Volume per atom and density for crystals of space group I422: calculated values

Listed below are 6 crystals of space group I422 with their volume per atom and density. All values were calculated with PBE in the unnamed plane-wave code. The densities here are likely slightly too low, since PBE usually gives volumes slightly larger than measured.

\begin{tabular}{lrr}
\hline
crystal & volume per atom (Å³) & density (g/cm³) \\
\hline
Be4C & 7.45 & 2.14 \\
WC4 & 10.01 & 7.70 \\
Ga2SnSe4 & 26.41 & 5.16 \\
SrB2Te4 & 29.05 & 5.06 \\
Na4Au & 31.47 & 3.05 \\
Cs4Zn & 86.29 & 2.30 \\
\hline
\end{tabular}

Within this table, the volume per atom gives no clear indication of the density. The relation used is that density equals the mean atomic mass divided by the volume per atom. Masses in u and volumes in Å³ give g/cm³ after multiplication by 1.6605.